## Band gap and effective hole mass of crystals that contain cadmium

Calculated with mBJ in VASP 6.6.1, the band gap and effective hole mass of 10 crystals that contain cadmium are listed here. Relaxation of the structures was done earlier, with PBE.

| crystal | structure | band gap (eV) | hole mass (mₑ) |
|---|---|---|---|
| HfTiCd2O6 | R3 | 3.6 | 1.661 |
| ZnAl4CdO8 | F-43m | 4.9 | 1.165 |
| MgZn4CdO6 | Cm | 2.5 | 1.159 |
| Cd2SO4 | P2/c | 2.8 | 0.848 |
| Mg3Zn2Cd3Se3S5 | Cm | 2.9 | 0.832 |
| Sr2CdP2 | Ibam | 1.7 | 0.503 |
| Zn2Cd5HgSe8 | P3m1 | 1.3 | 0.456 |
| Zn4CdSe4S | Imm2 | 2.6 | 0.436 |
| CdSn2S3 | P-3m1 | 0.8 | 0.431 |
| Zn2CdHgSe4 | P3m1 | 1.3 | 0.429 |

HfTiCd2O6 has the largest effective hole mass in the table, 1.661 mₑ. The smallest belongs to Zn2CdHgSe4, with 0.429 mₑ. As a rule, though not in every case, the crystals with a larger band gap also have a larger effective hole mass.

Mg3Zn2Cd3Se3S5 and MgZn4CdO6 go against this tendency. The band gap of Mg3Zn2Cd3Se3S5 is 2.9 eV and that of MgZn4CdO6 is 2.5 eV, but the effective hole mass of Mg3Zn2Cd3Se3S5, 0.832 mₑ, is smaller than that of MgZn4CdO6, 1.159 mₑ. For the 4 crystals that contain oxygen, the effective hole mass averages 1.208 mₑ. The remaining crystals average 0.514 mₑ.